Below are 9 antimony interstitials in crystals that contain antimony, each with its density of states near the Fermi level and defect formation energy as calculated with PBEsol in VASP 6.6.1.

\begin{tabular}{lrrrr}
\hline
crystal & crystal structure & defect & DOS within 0.4 eV of the Fermi level (states/eV per atom) & defect formation energy (eV) \\
\hline
NiSbSe4 & P2/m & Sb interstitial, cell of 25 atoms & 0.504 & 1.1 \\
MnIrSb & half-Heusler & Sb interstitial, cell of 25 atoms & 0.485 & 1.1 \\
Sb & R-3m & Sb interstitial, cell of 33 atoms & 0.478 & 2.7 \\
MnNiSb & half-Heusler & Sb interstitial, cell of 25 atoms & 0.463 & 2.1 \\
GeSb2Se4 & R-3m & Sb interstitial, cell of 29 atoms & 0.424 & 1.8 \\
PdSb2 & Pa-3 & Sb interstitial, cell of 25 atoms & 0.397 & 3.7 \\
CaHfAg2Sb4 & P4mm & Sb interstitial, cell of 33 atoms & 0.372 & 2.6 \\
YSb & rock salt & Sb interstitial, cell of 33 atoms & 0.318 & 6.2 \\
Ga4Sb3As & P-43m & Sb interstitial, cell of 33 atoms & 0.140 & 2.9 \\
\hline
\end{tabular}

Crystals with a higher density of states near the Fermi level mostly have a lower defect formation energy. The Sb interstitial in GeSb2Se4 and the Sb interstitial in Sb are one counterexample. The density of states near the Fermi level of the Sb interstitial in Sb (0.478 states/eV per atom) is higher than that of the Sb interstitial in GeSb2Se4 (0.424 states/eV per atom), but the defect formation energy of the Sb interstitial in Sb (2.7 eV) is higher than that of the Sb interstitial in GeSb2Se4 (1.8 eV). Neutral defects only, with atoms exchanged with the pure elements.